# Computed effective electron mass, density, band gap and formation energy for crystals of space group R3m

The table lists the effective electron mass, density, band gap and formation energy of 10 crystals of space group R3m, calculated with PBEsol+D3(BJ) in GPAW 26.7.0.

\begin{tabular}{lrrrr}
\hline
crystal & electron mass (mₑ) & density (g/cm³) & band gap (eV) & formation energy (eV/atom) \\
\hline
BeHgS2 & 0.14 & 6.06 & 0.850 & -0.5881 \\
B12AsP & 0.35 & 3.19 & 2.493 & -0.2225 \\
Mg2PI & 0.18 & 3.05 & 1.113 & -0.6889 \\
MgHgS2 & 0.11 & 5.14 & 0.814 & -0.8763 \\
AlHgAsSe & 0.04 & 6.40 & 0.360 & -0.2874 \\
GaInS2 & 0.15 & 4.61 & 0.968 & -0.6465 \\
AlTlAsP & 0.04 & 5.81 & 0.335 & -0.0743 \\
ZnAlAsSe & 0.12 & 4.65 & 1.450 & -0.4815 \\
ZnHgS2 & 0.07 & 6.34 & 0.443 & -0.5370 \\
ZnSiN2 & 0.24 & 4.91 & 0.784 & -0.6420 \\
\hline
\end{tabular}

The mean effective electron mass is 0.07 mₑ for the 3 crystals that contain aluminium and 0.18 mₑ for all other crystals in the table. A higher density is, for most entries, accompanied by a smaller effective electron mass. Compared with MgHgS2, BeHgS2 combines a higher density (6.06 g/cm³ versus 5.14 g/cm³) with a larger effective electron mass (0.14 mₑ versus 0.11 mₑ), contrary to the tendency stated above. A further deviation concerns ZnSiN2. Its density is higher than that of GaInS2 (4.91 g/cm³ against 4.61 g/cm³), but its effective electron mass is nevertheless larger, at 0.24 mₑ compared with 0.15 mₑ for GaInS2.